For 9 crystals that contain oxygen I calculated the formation energy, volume per atom and density with r2SCAN+D3(BJ), running the calculations in the unnamed plane-wave code. The results are in the table that follows. The mean atomic mass is not a result of the calculations. It follows from the formula.

\begin{tabular}{lrrrr}
\hline
crystal & formation energy (eV/atom) & mean atomic mass (u) & volume per atom (Å³) & density (g/cm³) \\
\hline
Mg3Zn2O5 (R-3m) & -2.4499 & 28.4 & 9.34 & 5.0 \\
NaTi2HO5 (Cm) & -2.6422 & 22.2 & 11.14 & 3.3 \\
AlGaAg2O4 (P-3m1) & -1.8179 & 47.1 & 11.36 & 6.9 \\
AlAuO2 (P4/mmm) & -1.2163 & 64.0 & 12.42 & 8.6 \\
Sr2Cu3O5 (Cmmm) & -1.6961 & 44.6 & 12.95 & 5.7 \\
GeO2 (P3\_121) & -1.7817 & 34.9 & 13.32 & 4.3 \\
ZnHgSn2O4 (P4/nmm) & -1.0224 & 70.9 & 15.09 & 7.8 \\
MgSnO2 (P4mm) & -1.9200 & 43.8 & 17.28 & 4.2 \\
Ba2Sr2CaO5 (Cm) & -2.9444 & 57.0 & 17.94 & 5.3 \\
\hline
\end{tabular}

The highest formation energy in the table belongs to ZnHgSn2O4, at -1.0224 eV/atom, and the lowest to Ba2Sr2CaO5, at -2.9444 eV/atom. A higher formation energy usually goes with a higher density here. Compare MgSnO2 with Ba2Sr2CaO5. Although MgSnO2 has the higher formation energy, -1.9200 eV/atom against -2.9444 eV/atom, its density of 4.2 g/cm³ is lower than that of Ba2Sr2CaO5, 5.3 g/cm³. Not all of these crystals are known to be makeable, and calculations of this kind cannot settle that. Some exist only on paper.